Computed volume per atom and shear modulus of some crystals that contain carbon

Here we compare 9 crystals that contain carbon by their volume per atom and shear modulus. The values are not measured but calculated, with PET-OMAD-S in UPET.

| crystal | volume per atom (Å³) | shear modulus (GPa) |
|---|---|---|
| Hf2Ti2CN (P2) | 14.295 | 95 |
| TiNbCN (P4/mmm) | 10.233 | 156 |
| Y6AlPbC2 (P4/mmm) | 22.788 | 68 |
| TaNb3C2N2 (I4/mmm) | 10.735 | 157 |
| Si5GeC2 (P-42m) | 14.774 | 68 |
| Ta2NbCN2 (Amm2) | 11.471 | 162 |
| Nb2VCN2 (I4mm) | 10.124 | 152 |
| TaWSi2C4 (P222_1) | 11.848 | 38 |
| Ta5C6 (P6_3/mcm) | 11.645 | 149 |

On the whole, the volume per atom is smaller where the shear modulus is higher, though the tendency is not without exceptions. The tendency has exceptions. One is Ta2NbCN2, which has a higher shear modulus than Nb2VCN2 (162 GPa against 152 GPa) but a volume per atom of 11.471 Å³, larger than the 10.124 Å³ of Nb2VCN2. The volume per atom ranges from 10.124 Å³ for Nb2VCN2 to 22.788 Å³ for Y6AlPbC2. The 4 crystals that contain niobium have a mean volume per atom of 10.641 Å³, the others one of 15.070 Å³.